This section turns to 8 crystals of two elements, whose maximum zone-centre phonon frequency without LO shift, Fermi velocity, volume per atom and density were computed with HSE06 as implemented in the unnamed plane-wave code and are listed in the table that follows.

| crystal | structure | max. phonon at Γ, no LO shift (cm⁻¹) | mean Fermi velocity (×10⁵ m/s) | volume per atom (Å³) | density (g/cm³) |
|---|---|---|---|---|---|
| IrMo | Pmma | 226 | 6.662 | 14.488 | 16.514 |
| TaPd | CsCl type | 88 | 4.353 | 16.538 | 14.427 |
| NiSn | CsCl type | 124 | 7.656 | 15.785 | 9.331 |
| CoSn | NiAs type | 241 | 7.315 | 16.410 | 8.988 |
| Nb2V | I4/mmm | 204 | 4.631 | 16.290 | 8.044 |
| Al3Pt | Cu3Au type | 347 | 8.028 | 14.918 | 7.681 |
| NiSi2 | fluorite | 337 | 7.666 | 13.012 | 4.886 |
| Na3N | ReO3 type | 388 | 1.261 | 25.960 | 1.327 |

Broadly speaking, the maximum zone-centre phonon frequency without LO shift falls as the density rises in this set, so that crystals with a higher density mostly show a lower maximum zone-centre phonon frequency without LO shift. The comparison between IrMo and NiSn does not fit this picture. The density of IrMo is 16.514 g/cm³, higher than the 9.331 g/cm³ of NiSn, but the maximum zone-centre phonon frequency without LO shift of IrMo is higher, at 226 cm⁻¹ compared with 124 cm⁻¹.